**Comparing maximum shift of a host atom and outward shift of the neighbours in point defects in crystals that contain caesium**

Let me start with what is in the table: 11 point defects in crystals that contain caesium and their maximum shift of a host atom and outward shift of the neighbours, each value from a VASP calculation with r2SCAN.

| crystal | crystal structure | defect | max. shift of a host atom (Å) | mean outward shift of neighbours (Å) |
|---|---|---|---|---|
| Cs2TeCl6 | Fm-3m | Te-on-Cl antisite, cell of 36 atoms | 0.17 | -0.14 |
| CsMgCl3 | P6_3/mmc | Cs vacancy, cell of 29 atoms | 0.05 | 0.03 |
| Cs2ReCl6 | Fm-3m | Re vacancy, cell of 35 atoms | 0.65 | 0.65 |
| CsSrCl3 | Cmcm | Cl vacancy (4-fold site), cell of 29 atoms | 0.12 | -0.09 |
| Cs2TaBr6 | Fm-3m | Ta vacancy, cell of 35 atoms | 0.46 | 0.46 |
| CsCu4S3 | P4/mmm | Cu vacancy, cell of 31 atoms | 0.16 | 0.00 |
| Cs3P2Cl9 | P-3m1 | Cs vacancy (site 2 of 2), cell of 27 atoms | 0.17 | -0.05 |
| CsBi2 | cubic Laves | Cs vacancy, cell of 23 atoms | 0.15 | -0.11 |
| CsO2 | I4/mmm | O vacancy, cell of 23 atoms | 0.64 | -0.64 |
| Cs2LiYCl6 | Fm-3m | Cs vacancy, cell of 29 atoms | 0.07 | 0.03 |
| CsRbH2 | P4/mmm | Rb-on-Cs antisite, cell of 32 atoms | 0.06 | -0.06 |

Here the outward shift of the neighbours doesn't say much about the maximum shift of a host atom, and the two don't line up in any clear way.